Worked example: Debye temperature and elastic constant C11 of crystals of space group R3m

Let us work through a set of 9 crystals of space group R3m. Their Debye temperature and elastic constant C11 were calculated with VASP at the r2SCAN level and are listed below.

| crystal | elastic Debye temperature (K) | C11 (GPa) |
|---|---|---|
| GaInSb2 | 227.59 | 85.6 |
| AlHgSbSe | 211.67 | 82.5 |
| Ga2In5As7 | 262.21 | 105.8 |
| GaInP2 | 361.63 | 137.8 |
| GaAlAs2 | 372.51 | 143.9 |
| GaAlP2 | 499.82 | 173.0 |
| Ga2In5Sb7 | 210.94 | 79.6 |
| GaHgSbS | 221.03 | 88.4 |
| GaInAs2 | 286.16 | 112.7 |

Comparing the columns, crystals with a higher elastic constant C11 mostly have a higher Debye temperature as well. A departure from this is found for GaHgSbS and GaInSb2. Although the elastic constant C11 of GaHgSbS is higher (88.4 GPa versus 85.6 GPa), its Debye temperature is lower (221.03 K versus 227.59 K). If we sort by elastic constant C11, GaAlP2 comes out on top with 173.0 GPa and Ga2In5Sb7 ends up last with 79.6 GPa.